### Calculated band gaps of crystals of space group P4/mmm

This table lists the band gaps of 9 crystals of space group P4/mmm, calculated with AM05 in SIESTA. Before these calculations, all structures had been relaxed with PBE. No calculation is needed for the mean atomic mass, since the formula fixes it.

```
crystal,mean atomic mass (u),band gap (eV)
Zr2CN,52.1,0.0
CoCu,61.2,0.0
Sr2ZrTiO6,41.0,1.7
Mg2ZrTiO6,28.4,0.6
CoNiSi4,38.3,0.0
LiInBr2,70.4,1.2
Cs2GePbI6,130.7,0.8
FePd,81.1,0.0
SrTi2PbO6,48.7,1.8
```

The 3 crystals that contain oxygen have a mean band gap of 1.4 eV, the others one of 0.3 eV. Knowing the mean atomic mass of a crystal here doesn't tell you much about its band gap.

With AM05, calculated band gaps usually come out smaller than the measured values.